This table covers 8 crystals of space group Pm-3n. It shows density, lattice parameter a and density of states near the Fermi level. These were computed with optB86b-vdW, using VASP. Mean atomic mass comes from the formula alone. No calculation is needed.

```json
[
  {"crystal": "V3Si", "density (g/cm³)": 5.88, "a (Å)": 4.675, "mean atomic mass (u)": 45, "DOS within 0.2 eV of the Fermi level (states/eV per atom)": 1.518},
  {"crystal": "V", "density (g/cm³)": 6.32, "a (Å)": 4.748, "mean atomic mass (u)": 51, "DOS within 0.2 eV of the Fermi level (states/eV per atom)": 1.371},
  {"crystal": "V3Ge", "density (g/cm³)": 7.08, "a (Å)": 4.729, "mean atomic mass (u)": 56, "DOS within 0.2 eV of the Fermi level (states/eV per atom)": 1.476},
  {"crystal": "V3Sn", "density (g/cm³)": 7.55, "a (Å)": 4.925, "mean atomic mass (u)": 68, "DOS within 0.2 eV of the Fermi level (states/eV per atom)": 1.461},
  {"crystal": "OsMo3", "density (g/cm³)": 12.93, "a (Å)": 4.970, "mean atomic mass (u)": 120, "DOS within 0.2 eV of the Fermi level (states/eV per atom)": 1.047},
  {"crystal": "LiTa3", "density (g/cm³)": 13.44, "a (Å)": 5.141, "mean atomic mass (u)": 137, "DOS within 0.2 eV of the Fermi level (states/eV per atom)": 1.204},
  {"crystal": "Ta", "density (g/cm³)": 16.34, "a (Å)": 5.279, "mean atomic mass (u)": 181, "DOS within 0.2 eV of the Fermi level (states/eV per atom)": 1.001},
  {"crystal": "Ta3Au", "density (g/cm³)": 17.40, "a (Å)": 5.208, "mean atomic mass (u)": 185, "DOS within 0.2 eV of the Fermi level (states/eV per atom)": 1.474}
]
```

The density of states near the Fermi level ranges from 1.001 states/eV per atom for Ta to 1.518 states/eV per atom for V3Si. Lattice parameter a and density of states near the Fermi level tend to move in opposite directions. Where the lattice parameter a is larger, the density of states near the Fermi level is usually lower.

Compare Ta3Au with V. Ta3Au has the larger lattice parameter a: 5.208 Å against 4.748 Å. Its density of states near the Fermi level is higher, though: 1.474 states/eV per atom against 1.371 states/eV per atom. For the 4 crystals that contain vanadium, the mean density of states near the Fermi level comes to 1.457 states/eV per atom. For all other crystals, it comes to 1.181 states/eV per atom. Going down a group gives this series: V3Si 1.518 states/eV per atom, V3Ge 1.476 states/eV per atom, V3Sn 1.461 states/eV per atom. Each step decreases the density of states near the Fermi level.